**Table of volume per atom and density of states near the Fermi level for crystals that contain molybdenum**

Below are the volume per atom and density of states near the Fermi level of 6 crystals that contain molybdenum. The values come from r2SCAN+rVV10 calculations done in VASP, not from measurement.

| crystal | structure | volume per atom (Å³) | DOS within 0.2 eV of the Fermi level (states/eV per atom) |
|---|---|---|---|
| Ti2Nb2MoC5 | R-3m | 10.6 | 0.315 |
| NiMo | P4/mmm | 12.9 | 1.052 |
| WMoSi4 | P4/mmm | 13.3 | 0.069 |
| AlRu2Mo | Heusler | 14.0 | 0.905 |
| AgPt2IrMo4 | Pmm2 | 15.2 | 0.616 |
| TiMoTe2S2 | P-6m2 | 22.1 | 0.515 |

The volume per atom ranges from 10.6 Å³ for Ti2Nb2MoC5 to 22.1 Å³ for TiMoTe2S2. For these crystals, knowing the density of states near the Fermi level tells you little about the volume per atom.